## Calculated mean nearest-neighbour distance, Poisson's ratio and bulk modulus of crystals that contain chlorine

I calculated the mean nearest-neighbour distance, Poisson's ratio and bulk modulus of 9 crystals that contain chlorine with PET-MAD-S 1.6+D3(BJ), running UPET, and set out the values in the table below.

```
crystal,structure,mean nearest-neighbour distance (Å),Poisson's ratio,bulk modulus (GPa)
Rb2Ca2BrCl5,Cmmm,2.8785,0.280,26.3
Bi2S2BrCl,Pmn2_1,2.7246,0.282,23.8
Zr2Br3Cl5,P1,2.4424,0.258,12.0
Cd3Br2Cl4,P-1,2.6631,0.285,21.7
TiCdCl6,C2,2.3835,0.279,15.2
I3ClF12,Cm,1.9300,0.334,20.5
ZrHfCl8,P2,2.3854,0.235,12.3
La2BrCl5,Pm,2.9497,0.284,35.8
CaCl2,CdI2 type,2.7399,0.263,17.7
```

The mean nearest-neighbour distance ranges from 1.9300 Å for I3ClF12 to 2.9497 Å for La2BrCl5. There is a tendency, though not a strict one, for the mean nearest-neighbour distance to increase with the bulk modulus. Consider I3ClF12 and Zr2Br3Cl5. The bulk modulus is 20.5 GPa for I3ClF12 and 12.0 GPa for Zr2Br3Cl5, so I3ClF12 has the higher bulk modulus. Its mean nearest-neighbour distance, however, is smaller: 1.9300 Å, as against 2.4424 Å. Cd3Br2Cl4 and CaCl2 also run against the tendency: the bulk modulus is 21.7 GPa for Cd3Br2Cl4 and 17.7 GPa for CaCl2, yet the mean nearest-neighbour distance is 2.6631 Å for Cd3Br2Cl4 and 2.7399 Å for CaCl2, so the mean nearest-neighbour distance of Cd3Br2Cl4 is smaller.